Calculated with PBEsol in VASP: distance to the site's neighbours, substitution energy and change in volume per atom for 15 phosphorus-doped crystals.

```
crystal      crystal structure                     defect  mean distance to neighbours (Å)  substitution energy (eV)  change in volume (%)
MoCS                    Cmc2_1  P-doped, cell of 36 atoms                           1.7403                    -0.391                 -0.01
Zn4Be2Se3S3                 Cm  P-doped, cell of 36 atoms                           2.2426                     2.391                  0.13
RbCu4S3                 P4/mmm  P-doped, cell of 32 atoms                           2.3227                    -0.031                 -0.02
Si3Ge                     Cmcm  P-doped, cell of 32 atoms                           2.3594                     0.186                 -0.67
FeNiAs4                   R-3m  P-doped, cell of 24 atoms                           2.3915                    -0.041                 -0.99
Si5Ge3C2                   R3m  P-doped, cell of 30 atoms                           2.4029                    -1.662                  4.23
SiSn5C6                   P31m  P-doped, cell of 36 atoms                           2.4390                     0.943                  3.32
Zr2N                  P4_2/mnm  P-doped, cell of 24 atoms                           2.4468                     2.085                  4.17
Hg5TeS4                  I-4m2  P-doped, cell of 50 atoms                           2.4593                     0.803                 -1.53
Hg2TeS                     R3m  P-doped, cell of 28 atoms                           2.4683                     0.688                 -0.84
Cd3TeSe2                  P2_1  P-doped, cell of 24 atoms                           2.4846                     1.853                 -1.33
TaAs                    I4_1md  P-doped, cell of 36 atoms                           2.5487                    -0.768                 -0.55
AuSb2                     Pa-3  P-doped, cell of 24 atoms                           2.5694                     0.461                 -1.96
GeSn2Te2Se                P3m1  P-doped, cell of 24 atoms                           2.8013                     0.634                 -2.88
PbSe                 rock salt  P-doped, cell of 32 atoms                           2.9271                     1.789                 -1.24
```

Sorting by substitution energy gives no clear trend in distance to the site's neighbours. Substitution energy averages 1.667 eV over the 4 crystals that contain selenium and 0.207 eV over the remaining ones. Neutral defects only. Energies assume exchange of atoms with the pure elements.